Here are 11 point defects in crystals that contain tellurium with their change in volume per atom and distance to the site's neighbours. The values come from rev-vdW-DF2 calculations run in CP2K.

| crystal | crystal structure | defect | change in volume (%) | mean distance to neighbours (Å) |
|---|---|---|---|---|
| ZrTiPt2Te8 | P2/m | 6.25% Bi | 0.4 | 2.82 |
| ZrMoTe4 | P-6m2 | 6.25% Br | −0.7 | 2.69 |
| PbTe | rock salt | Cd-doped, cell of 32 atoms | −1.2 | 3.16 |
| Zr2AlAsTe2 | P-4m2 | 25% Ge | −0.1 | 2.82 |
| TiWTe4 | P-6m2 | 6.25% Bi | 0.1 | 3.05 |
| TiTe2 | CdI2 type | Ta-doped, cell of 27 atoms | 0.3 | 2.81 |
| HfSnTe2S2 | Imma | Bi-doped, cell of 24 atoms | 11.1 | 2.84 |
| W2TeS3 | R3m | 8.33% Cl | 0.0 | 2.50 |
| HfTe2 | CdI2 type | As-doped, cell of 27 atoms | −1.3 | 2.64 |
| GaAgTe2 | I-42d | 12.5% Hg | 1.0 | 2.85 |
| Sn3PbTe4 | Cmmm | Cl-doped, cell of 32 atoms | −0.3 | 3.25 |

Change in volume per atom and distance to the site's neighbours show no clear connection in this set of crystals. The largest change in volume per atom belongs to Bi-doped HfSnTe2S2 (11.1 %), the smallest to As-doped HfTe2 (−1.3 %).